We begin with a table of 8 films that contain zirconium and their band gap and ionisation energy. The values come from calculations with WC, carried out in SIESTA 5.4.2. These calculations start from structures that had been relaxed with PBEsol, not with the method used for the values themselves.

| crystal | crystal structure | film | band gap (eV) | ionisation energy (eV) |
|---|---|---|---|---|
| ZrHfO4(110) | I4_1/a | 7.1 Å | 3.50 | 5.773 |
| ZrHgS3(11-20) | R-3c | 9.9 Å | 1.06 | 6.065 |
| ZrO2(001) | – | 8 Å, O at the surface | 3.81 | 7.017 |
| ZrTiO4(010) | Pc | 5.0 Å | 3.25 | 7.600 |
| Zr2N2O(001) | Pnma | 16.8 Å | 0.78 | 4.771 |
| Zr3S2O4(001) | – | 8 Å, S at the surface | 1.39 | 6.586 |
| Zr3Se2O4(001) | – | 8 Å, Se at the surface | 0.77 | 5.912 |
| ZrPtGe(110) | half-Heusler | 10.8 Å | 0.16 | 3.690 |

- If we compare the band gap with the ionisation energy, we see a general tendency for a larger band gap to come with a higher ionisation energy.
- The tendency is not without exceptions. Compare ZrHfO4(110) with ZrHgS3(11-20): the band gap of ZrHfO4(110), 3.50 eV, is larger than the 1.06 eV of ZrHgS3(11-20), and yet the ionisation energy of ZrHfO4(110), 5.773 eV, is lower than that of ZrHgS3(11-20), 6.065 eV.
- Of all the crystals listed, ZrO2(001) has the largest band gap, at 3.81 eV. The smallest band gap belongs to ZrPtGe(110), at 0.16 eV.